# Change in volume per atom and substitution energy of cadmium-doped crystals

This table holds the change in volume per atom and substitution energy of 9 cadmium-doped crystals. The numbers come from SevenNet-0 calculations run in SevenNet.

| crystal | crystal structure | defect | change in volume (%) | substitution energy (eV) |
|---|---|---|---|---|
| AlGaIn2N4 | P3m1 | Cd-doped, cell of 32 atoms | 3.29 | 4.018 |
| Li3Bi | Fm-3m | Cd-doped, cell of 32 atoms | 3.04 | 1.003 |
| InF3 | R-3c | Cd-doped, cell of 32 atoms | 2.93 | 3.495 |
| LiAgCl2 | C2/m | Cd-doped, cell of 32 atoms | 1.30 | 1.779 |
| AlGaIn2As4 | R3m | Cd-doped, cell of 32 atoms | 1.23 | 0.374 |
| Al3Pt2 | P-3m1 | Cd-doped, −0.8% biaxial strain in the (0001) plane, cell of 45 atoms | 1.02 | 1.221 |
| GaInHgTe4 | I-4 | Cd-doped, cell of 35 atoms | -0.39 | 0.101 |
| Ga4In2Sb5P | Pm | Cd-doped, cell of 24 atoms | -0.56 | 0.060 |
| Li5Tl2 | R-3m | Cd-doped, cell of 28 atoms | -0.72 | 0.079 |

Of all crystals in the table, Cd-doped AlGaIn2N4 has the highest substitution energy (4.018 eV). Cd-doped Ga4In2Sb5P has the lowest substitution energy (0.060 eV). Crystals with a larger change in volume per atom tend to have a higher substitution energy as well. The trend is not strict. For Cd-doped Li3Bi the change in volume per atom is 3.04 %, for Cd-doped LiAgCl2 it is 1.30 %. So Cd-doped Li3Bi has the larger change in volume per atom. But the substitution energy of Cd-doped Li3Bi (1.003 eV) is lower than that of Cd-doped LiAgCl2 (1.779 eV). Defect energies here refer to the pure elements as the source and sink of atoms. The defects are neutral.